LAMMPS 22 Jul 2025 calculations with Stillinger-Weber gave the volume per atom, density, elastic constant C13 and bulk modulus of the 11 crystals that contain cadmium in the table.

```
crystal              volume per atom (Å³)  density (g/cm³)  C13 (GPa)  bulk modulus (GPa)
Zn5CdSe2S4 (P3m1)                    21.6             4.65       56.2                  81
Zn2CdHgSe2S2 (P3m1)                  23.9             5.78       44.4                  69
Cd2HgSeS2 (I-4m2)                    25.8             6.09       43.7                  61
Cd2Hg6Se3S5 (P3m1)                   26.1             7.26       41.3                  61
Zn2Cd2TeSe2S (R3m)                   25.8             5.43       39.8                  67
CdHg2Te2S (P3m1)                     30.6             7.25       33.1                  49
Cd3HgTe2Se2 (P3m1)                   30.7             6.43       30.1                  47
Cd8Te3Se4S (P3m1)                    29.5             5.73       29.2                  49
Cd4Hg2Te5Se (P3m1)                   32.8             6.61       29.1                  44
Cd5HgTe4Se2 (P3m1)                   31.8             6.22       28.8                  46
Cd4HgTe5 (R3m)                       33.9             6.31       27.7                  43
```

The elastic constant C13 is highest for Zn5CdSe2S4 (56.2 GPa) and lowest for Cd4HgTe5 (27.7 GPa). On the whole, the elastic constant C13 is lower for crystals whose volume per atom is larger. An exception: Cd2Hg6Se3S5 has a larger volume per atom than Zn2Cd2TeSe2S (26.1 Å³ against 25.8 Å³), yet its elastic constant C13 is higher (41.3 GPa against 39.8 GPa). Averaged over the 7 crystals that contain tellurium, the elastic constant C13 is 31.1 GPa, against 46.4 GPa for the rest.